## Calculated Debye temperature, Poisson's ratio, shear modulus and mean nearest-neighbour distance of crystals that contain arsenic

The table covers 10 crystals that contain arsenic. Each row gives Debye temperature, Poisson's ratio, shear modulus and mean nearest-neighbour distance as calculated with PBEsol, using GPAW.

| crystal | elastic Debye temperature (K) | Poisson's ratio | shear modulus (GPa) | mean nearest-neighbour distance (Å) |
|---|---|---|---|---|
| NbAs2 (C2/m) | 453.31 | 0.216 | 98.67 | 2.597 |
| K2AuAs (Cmcm) | 160.54 | 0.294 | 11.07 | 2.922 |
| Al2In2As3P (Amm2) | 310.88 | 0.285 | 33.74 | 2.471 |
| Al3BiSbAs (P3m1) | 263.75 | 0.277 | 28.09 | 2.582 |
| ZnCdSn2As4 (I-4) | 248.51 | 0.295 | 27.87 | 2.521 |
| Al3Ga3SbAs5 (P3m1) | 327.59 | 0.267 | 36.96 | 2.474 |
| MgSnAs2 (I-42d) | 243.80 | 0.315 | 21.55 | 2.614 |
| Ga2CdSnAs4 (I-42m) | 268.88 | 0.286 | 31.07 | 2.517 |
| CaLiAs (P-6m2) | 355.60 | 0.239 | 28.33 | 2.698 |
| K2Be2SbAs (P-6m2) | 326.28 | 0.204 | 27.43 | 2.705 |

Of all the crystals here, K2AuAs comes out with the largest mean nearest-neighbour distance (2.922 Å), while Al2In2As3P has the smallest (2.471 Å). The mean nearest-neighbour distance and the shear modulus mostly run against each other. A larger mean nearest-neighbour distance usually comes with a lower shear modulus. Against this tendency, NbAs2 has a larger mean nearest-neighbour distance than Ga2CdSnAs4 (2.597 Å against 2.517 Å) and yet a higher shear modulus (98.67 GPa against 31.07 GPa). Nearly the same mean nearest-neighbour distance, 2.597 Å for NbAs2 and 2.582 Å for Al3BiSbAs, comes here with clearly different values of shear modulus: 98.67 GPa and 28.09 GPa.